For this comparison I took 10 sheets that contain niobium and calculated their work function and density of states near the Fermi level with PBE, using GPAW. The geometries were relaxed beforehand, using PBE+D3(BJ).

| crystal | form | work function (eV) | DOS within 0.2 eV of the Fermi level (states/eV per atom) |
|---|---|---|---|
| TaNbPdSe6 | 2 layers | 5.173 | 0.178 |
| NbSn2Se6 | 2 layers | 5.383 | 0.219 |
| TaNbPdS6 | single layer | 5.604 | 0.161 |
| TaNbS4 | 2 layers | 6.081 | 0.736 |
| NbSe2 | 5 layers | 5.608 | 0.868 |
| NbO2 | 4 layers | 7.075 | 0.724 |
| NbSnS4 | 2 layers | 5.800 | 0.433 |
| HfNbSe4 | 2 layers | 5.036 | 0.429 |
| NbWS4 | 2 layers | 5.982 | 0.452 |
| NbMoS4 | 2 layers | 6.031 | 0.491 |

If I sort the table by density of states near the Fermi level, NbSe2 comes out on top at 0.868 states/eV per atom and TaNbPdS6 at the bottom at 0.161 states/eV per atom. I see a general tendency for the work function to be larger when the density of states near the Fermi level is higher. It is a tendency, not a law. The tendency does not hold for NbSe2 compared with NbMoS4. Although the density of states near the Fermi level of NbSe2 is higher (0.868 states/eV per atom against 0.491 states/eV per atom), its work function, 5.608 eV, is smaller than the 6.031 eV of NbMoS4.